The longitudinal speed of sound and density of 10 crystals of three elements are given below. These values come from calculations with PET-OMat-S in UPET. The mean atomic mass is not a calculated result. It follows directly from the chemical formula.

| crystal | structure | longitudinal speed of sound (km/s) | mean atomic mass (u) | density (g/cm³) |
|---|---|---|---|---|
| ZrTiAl6 | P4/nmm | 7.31 | 37.62 | 3.758 |
| ErTiC4 | Pmmm | 6.54 | 43.86 | 7.717 |
| Mn2Fe3Co3 | R-3m | 5.78 | 56.78 | 8.237 |
| Al5Sb3As2 | R3m | 4.95 | 65.00 | 3.928 |
| FeCu5Sn6 | R-3 | 3.66 | 90.49 | 7.880 |
| AlCuIr | Pmmm | 4.85 | 94.25 | 9.474 |
| Fe2Co3Pt3 | P4mm | 4.37 | 109.22 | 13.939 |
| HgCdSe2 | R3m | 3.10 | 117.74 | 6.440 |
| Zn2HgTe3 | P1 | 2.97 | 119.02 | 6.899 |
| In4Au3Sn2 | P-3m1 | 2.59 | 143.07 | 9.420 |

Compare any two crystals in the table. In most cases, the one with the higher mean atomic mass has the lower longitudinal speed of sound. An example against the trend is AlCuIr compared with FeCu5Sn6. With 94.25 u against 90.49 u, AlCuIr has the higher mean atomic mass. Its longitudinal speed of sound, however, is higher: 4.85 km/s against 3.66 km/s. Of all the crystals, ZrTiAl6 has the highest longitudinal speed of sound, with 7.31 km/s. At the other end stands In4Au3Sn2, with 2.59 km/s.